Band gaps of crystals of three elements

We take 15 crystals of three elements and compare their band gaps, calculated with RPBE using VASP 6.6.1. Structure relaxation was done first, with PBE+D3(BJ), and the values here build on those structures. No calculation is needed for the mean atomic mass, since the formula fixes it.

| crystal | band gap (eV) | mean atomic mass (u) |
|---|---|---|
| Al2SeS2 (P-3m1) | 0.619 | 39.41 |
| Sc2SeS2 (P-3m1) | 1.170 | 46.60 |
| ZrSnS4 (P3m1) | 0.962 | 56.36 |
| MoSnS4 (P2_1/m) | 0.000 | 57.15 |
| Y2SeS2 (P-3m1) | 1.572 | 64.18 |
| TaNbS4 (P2/m) | 0.000 | 67.02 |
| NbWS4 (Cm) | 0.000 | 67.50 |
| HfSnS4 (P-3m1) | 0.999 | 70.91 |
| In2SeS2 (P-3m1) | 0.000 | 74.55 |
| SnSeS (P3m1) | 0.834 | 76.58 |
| Nb3VSe8 (P3m1) | 0.000 | 80.12 |
| MoTeS (R3m) | 0.377 | 85.20 |
| ZrSnSe4 (P3m1) | 0.373 | 87.64 |
| HfSeS (P3m1) | 0.614 | 96.51 |
| WSeS (R3m) | 0.875 | 98.29 |

The mean atomic mass barely separates ZrSnS4 (56.36 u) from MoSnS4 (57.15 u). The band gap does: 0.962 eV against 0.000 eV. There is no clear pattern between mean atomic mass and band gap across these crystals. For the 3 crystals that contain niobium, the mean band gap comes to 0.000 eV. The others average 0.700 eV.